**Crystals of space group Pmm2 that contain sulfur: band gaps**

Below are calculated band gaps for 6 crystals of space group Pmm2 that contain sulfur. Method: PBE, program: ABINIT 10.8.3. Before these calculations, the structures had been relaxed with PBEsol. The mean atomic mass is simply taken from each formula and isn't part of the calculated results.

| crystal | band gap (eV) | mean atomic mass (u) |
|---|---|---|
| ZnCdSeS | 1.0 | 72.2 |
| ReWSn2S8 | 0.0 | 72.0 |
| WMoSn2S8 | 0.0 | 64.5 |
| MgCdSeS | 1.7 | 61.9 |
| Ti2GaTlS6 | 0.2 | 56.2 |
| CaS3 | 0.0 | 34.1 |

The mean atomic mass hardly differs between ZnCdSeS (72.2 u) and ReWSn2S8 (72.0 u), yet the band gap does: 1.0 eV against 0.0 eV. Sorting by mean atomic mass tells little about band gap. The two look unrelated in this set.

As usual with PBE, the calculated band gaps tend to come out smaller than measured values.